Here we look at 13 crystals of space group R3m. For each one, MACE-MPA-0+D3(BJ) calculations in MACE 0.3.16 gave the mean nearest-neighbour distance, minimum optical phonon frequency, elastic constant C44 and elastic constant C33 shown in the table.

| crystal | mean nearest-neighbour distance (Å) | min. optical phonon at Γ (cm⁻¹) | C44 (GPa) | C33 (GPa) |
|---|---|---|---|---|
| AgBiSbI | 2.9453 | 32 | 4 | 34 |
| BiSbTeSe2 | 2.9096 | 50 | 19 | 43 |
| AgBiAsI | 2.8872 | 43 | 8 | 48 |
| AgBiPI | 2.8140 | 40 | 10 | 52 |
| ZnSnTe2 | 2.6922 | 32 | 10 | 45 |
| CdHgSeS | 2.5920 | 25 | 9 | 73 |
| Al2TeSe | 2.5356 | 59 | 12 | 35 |
| Ga3B2SbAs4 | 2.2645 | 32 | 24 | 150 |
| ScInN2 | 2.1120 | 98 | 35 | 191 |
| ZnSnO3 | 2.0497 | 118 | 47 | 177 |
| MgZn2CdO4 | 2.0023 | 43 | 24 | 206 |
| Si4SnC5 | 1.9038 | 91 | 102 | 455 |
| LiBrO3 | 1.7421 | -33 | 5 | 36 |

Among these crystals, AgBiSbI has the lowest elastic constant C33 (34 GPa) and Si4SnC5 the highest (455 GPa). Where the elastic constant C33 is higher, the elastic constant C44 is usually higher too. An exception is AgBiAsI: its elastic constant C33 is higher than that of Al2TeSe (48 GPa against 35 GPa), yet its elastic constant C44 is lower (8 GPa against 12 GPa). Take one more pair, CdHgSeS and BiSbTeSe2. The elastic constant C33 is 73 GPa for CdHgSeS and 43 GPa for BiSbTeSe2, so CdHgSeS has the higher elastic constant C33. Still, the elastic constant C44 of CdHgSeS (9 GPa) is lower than that of BiSbTeSe2 (19 GPa). When a phonon frequency in the table is negative, it is really imaginary. The structure is then not stable in the form given.